The band gap and effective electron mass of the 6 crystals of two elements in the following table are calculated values, obtained with LDA as implemented in FLEUR MaX-R8.1. Before these calculations, all structures were relaxed with rVV10. The column of mean atomic masses is taken from the formulas and does not come from the calculations.

```
crystal,band gap (eV),mean atomic mass (u),electron mass (mₑ)
PbS (rock salt),0.4,119.6,0.143
SnS (Pnma),0.9,75.4,0.211
WTe2 (P6_3/mmc),0.8,146.3,0.462
WSe2 (P6_3/mmc),0.9,113.9,0.521
WS2 (P6_3/mmc),0.9,82.7,0.557
WO2 (P6_3/mmc),0.9,71.9,0.574
```

There is a general tendency for the effective electron mass to be larger in crystals whose band gap is larger. The tendency does not hold for every pair. SnS has the larger band gap (0.9 eV against 0.8 eV for WTe2), yet its effective electron mass of 0.211 mₑ is smaller than that of WTe2, at 0.462 mₑ. The effective electron mass is largest for WO2, at 0.574 mₑ, and smallest for PbS, at 0.143 mₑ. In the series WO2 0.574 mₑ, WS2 0.557 mₑ, WSe2 0.521 mₑ, WTe2 0.462 mₑ, each step down the group brings a decrease in the effective electron mass. The 3 crystals that contain sulfur have a mean effective electron mass of 0.304 mₑ, while the remaining ones average 0.519 mₑ.